For this table we calculated the density of states near the Fermi level and mean nearest-neighbour distance of 10 crystals of space group Pmm2, using PBEsol as implemented in VASP 6.6.1. The mean atomic mass column needs no calculation of its own, since the formula fixes it. Not all of these crystals are necessarily makeable, and calculations like these cannot settle that. Some exist only on paper.

```
crystal     DOS within 0.2 eV of the Fermi level (states/eV per atom)  mean nearest-neighbour distance (Å)  mean atomic mass (u)
In3Ag3Au2                                                         0.3                                 2.89                   133
AlCd3Pt3As                                                        0.3                                 2.70                   128
ZrTaSiGe                                                          0.4                                 2.65                    93
Ga2CuSn                                                           0.3                                 2.73                    80
Al4Ni2PtIr                                                        0.3                                 2.49                    77
GaIn3SbN3                                                         0.1                                 2.19                    72
Al4Ni2IrRu                                                        0.4                                 2.50                    65
TaNb3CN3                                                          0.4                                 2.21                    64
Co3Ni3Cu2                                                         1.1                                 2.43                    60
TiAlNi6                                                           0.8                                 2.47                    53
```

Looking at mean nearest-neighbour distance and mean atomic mass side by side, most crystals with a larger mean nearest-neighbour distance also show a higher mean atomic mass. An example that goes the other way: the mean nearest-neighbour distance of TiAlNi6 (2.47 Å) is larger than that of GaIn3SbN3 (2.19 Å), and still TiAlNi6 has a lower mean atomic mass, 53 u compared with 72 u.